Films with (11-20) faces: electron affinity and band gap

We calculated the electron affinity and band gap of 7 films with (11-20) faces with revPBE, using GPAW. The results are given in the table. The structures used here had been relaxed with LDA.

```
crystal           crystal structure    film  electron affinity (eV)  band gap (eV)
Si3GeSnC3(11-20)               P3m1   6.7 Å                   3.953          0.402
Al2BiAs(11-20)                  R3m   8.4 Å                   3.902          0.707
BeGeAs2(11-20)                  R3m   3.8 Å                   4.136          0.989
AlGaPN(11-20)                  P3m1   8.6 Å                   3.455          1.360
ZnCdSe2(11-20)                  R3m   8.1 Å                   3.761          1.828
CdHgSeS(11-20)                 P3m1   4.2 Å                   3.414          2.110
LiTaO3(11-20)                   R3c  10.2 Å                   3.377          3.392
```

The electron affinity tends to be smaller in crystals whose band gap is larger. BeGeAs2(11-20) and Si3GeSnC3(11-20) go against this tendency. The band gap of BeGeAs2(11-20) is larger (0.989 eV against 0.402 eV), yet its electron affinity is larger (4.136 eV against 3.953 eV).